Using SevenNet and SevenNet-0, we obtained the volume per atom, elastic constant C44 and bulk modulus of 8 crystals that contain tantalum, listed in the table that follows.

```
crystal,structure,volume per atom (Å³),C44 (GPa),bulk modulus (GPa)
RbTaN2,R-3m,14.959,36.21,139.02
Ta4CoRu,P4/mmm,18.407,7.26,176.37
ZrTaC,R3m,15.423,32.30,193.69
Li2TaPO6,R-3,9.110,139.63,195.96
HfTaC,R3m,15.125,35.51,206.83
TaCo2Ru,P4/mmm,13.060,78.50,228.76
Ta2NbN3,P-6,11.649,107.27,292.09
Ta2NbC3,I4/mmm,11.316,91.99,307.52
```

Li2TaPO6 has the highest elastic constant C44 in the table, at 139.63 GPa, and Ta4CoRu has the lowest elastic constant C44, at 7.26 GPa. As a rule, though not a strict one, the volume per atom decreases as the elastic constant C44 increases. Compare Ta2NbN3 and Ta2NbC3. Ta2NbN3 has the higher elastic constant C44, 107.27 GPa against 91.99 GPa, yet the volume per atom of Ta2NbN3, at 11.649 Å³, is larger than the 11.316 Å³ of Ta2NbC3.